The effective hole mass, minimum direct gap and effective electron mass of crystals of space group I4/mmm

Using VASP and r2SCAN, I worked out the effective hole mass, minimum direct gap and effective electron mass of 10 crystals of space group I4/mmm. The results are gathered in the table. The mean atomic mass is not a result of the calculations. I read it off the formula.

```
crystal	mean atomic mass (u)	hole mass (mₑ)	minimum direct gap (eV)	electron mass (mₑ)
GaIn2N3	56.90	0.87	1.37	0.10
Ba2Sr2P2O	75.41	0.36	0.93	0.27
Ca4As2O	46.59	0.50	1.82	0.30
Sr3Sn2O7	51.02	1.33	3.46	0.34
Li2SiN2	14.00	1.31	2.07	0.38
ZnIn2F4	53.00	1.24	2.94	0.41
SrTa2Bi2O9	72.25	1.62	3.15	0.47
Ti2Pb3O7	69.11	0.48	2.21	0.72
Ca2ZnCl2O2	35.49	0.72	3.65	0.79
CaO2	24.03	2.03	3.66	1.33
```

CaO2 has the largest effective hole mass here (2.03 mₑ), while Ba2Sr2P2O sits at the other end with 0.36 mₑ. The minimum direct gap and the effective hole mass largely move in step: the larger the one, the larger the other, as a rule.

Ti2Pb3O7 and GaIn2N3 break the pattern. With 2.21 eV, Ti2Pb3O7 has the larger minimum direct gap (against 1.37 eV for GaIn2N3), while its effective hole mass of 0.48 mₑ is smaller than the 0.87 mₑ of GaIn2N3. Ca2ZnCl2O2 and Li2SiN2 also go against the trend. With 3.65 eV, the minimum direct gap of Ca2ZnCl2O2 is larger than the 2.07 eV of Li2SiN2, but its effective hole mass is smaller, at 0.72 mₑ compared with 1.31 mₑ.